The table lists shear modulus and maximum zone-centre phonon frequency without LO shift for 15 crystals that contain chromium. All values were calculated with PET-OMat-S in UPET.

| crystal | structure | shear modulus (GPa) | max. phonon at Γ, no LO shift (cm⁻¹) |
|---|---|---|---|
| CrCd2FePt2 | R3m | 7 | 190 |
| NbCr3C4 | C2/m | 121 | 693 |
| CrMoB4 | P-6m2 | 222 | 966 |
| CrNi4 | I4/m | 104 | 283 |
| Cr3FeAs4 | P2/m | 42 | 284 |
| Cr3Fe3Pb2 | P-6m2 | 52 | 245 |
| Zr5CrN6 | Pmmm | 124 | 558 |
| CrCo3 | R-3m | 94 | 244 |
| Eu2MnCrBi4 | Imm2 | 23 | 163 |
| ZnCr4Ga | P4/nmm | 71 | 291 |
| Nb2CrSi6 | C222 | 121 | 434 |
| CrRh10W | Cm | 113 | 262 |
| MnCrTl2Cl6 | P4/mmm | 16 | 246 |
| NbCrN2 | R-3m | 112 | 602 |
| Nb4CrC2N3 | P-6m2 | 201 | 676 |

Most pairs of crystals follow one pattern. The one with the higher shear modulus also has the higher maximum zone-centre phonon frequency without LO shift. Compare CrCo3 and Cr3FeAs4. The shear modulus is higher for CrCo3 (94 GPa) than for Cr3FeAs4 (42 GPa). The maximum zone-centre phonon frequency without LO shift is lower for CrCo3 (244 cm⁻¹) than for Cr3FeAs4 (284 cm⁻¹). CrRh10W and ZnCr4Ga break the tendency too. CrRh10W has the higher shear modulus, 113 GPa against 71 GPa. Yet its maximum zone-centre phonon frequency without LO shift is lower: 262 cm⁻¹ against 291 cm⁻¹. Averaged over the 4 crystals that contain niobium, the maximum zone-centre phonon frequency without LO shift is 601 cm⁻¹. For the others it is 339 cm⁻¹. CrRh10W and NbCrN2 have nearly the same shear modulus, 113 GPa and 112 GPa. Their maximum zone-centre phonon frequency without LO shift differs clearly, 262 cm⁻¹ against 602 cm⁻¹.